Crystals of space group Immm that contain nitrogen, calculated Debye temperature, volume per atom and lattice parameter b

SevenNet calculations with SevenNet-0 gave the Debye temperature, volume per atom and lattice parameter b of the 12 crystals of space group Immm that contain nitrogen set out in the table.

| crystal | elastic Debye temperature (K) | volume per atom (Å³) | b (Å) |
|---|---|---|---|
| Ti5CN4 | 838.8 | 9.712 | 4.270 |
| Sc4AlN5 | 773.3 | 10.897 | 4.479 |
| Sc4GaN5 | 723.6 | 11.121 | 4.474 |
| YSc4N5 | 682.9 | 12.199 | 4.615 |
| YSc2N3 | 663.5 | 12.646 | 4.674 |
| Sc4InN5 | 634.2 | 11.757 | 4.565 |
| Zr4TiN5 | 573.7 | 11.824 | 4.560 |
| HfTi2N3 | 570.0 | 10.407 | 4.367 |
| Zr4NbN5 | 503.0 | 12.089 | 4.588 |
| Y3In2N5 | 472.6 | 14.171 | 4.811 |
| Hf3C2N | 465.8 | 12.271 | 4.610 |
| Hf2Nb2SiN5 | 455.8 | 10.655 | 4.389 |

By and large, the lattice parameter b rises with the volume per atom. Crystals whose volume per atom is larger tend to have a lattice parameter b that is larger. Compare Sc4GaN5 and Sc4AlN5. Although Sc4GaN5 has the larger volume per atom (11.121 Å³, with 10.897 Å³ for Sc4AlN5), its lattice parameter b is smaller, at 4.474 Å against 4.479 Å. Volume per atom runs from 9.712 Å³ for Ti5CN4 up to 14.171 Å³ for Y3In2N5.